Below are the density of states near the Fermi level, work function and maximum atomic spin moment of 7 films that contain gold. These were computed, not measured. We used PBEsol as run in Quantum ESPRESSO.

```
crystal        crystal structure                    film  DOS within 0.2 eV of the Fermi level (states/eV per atom)  work function (eV)  max. spin moment of an atom (μB)
NiAu(001)                   C2/m                  17.1 Å                                                      1.264                 5.3                              0.60
Ni2AuPt(110)                   –  8 Å, Au at the surface                                                      1.406                 5.3                              0.74
Ni3AuPd(100)                   –  7 Å, Au at the surface                                                      1.663                 5.1                              0.81
MnAu4(110)                  I4/m                  13.6 Å                                                      0.385                 5.0                              3.97
Fe2CoAu(110)                Pmmm                   6.4 Å                                                      1.156                 5.0                              2.79
MnAu2(110)                I4/mmm                   9.4 Å                                                      0.499                 4.8                              4.00
Mn3AuPd2(010)               Cmmm                   6.0 Å                                                      0.594                 4.5                              4.14
```

Among the crystals that contain nickel, 3 in all, the work function averaged 5.2 eV. The remaining crystals averaged 4.8 eV. Maximum atomic spin moment and work function tended to move in opposite directions. A larger maximum atomic spin moment usually came with a smaller work function.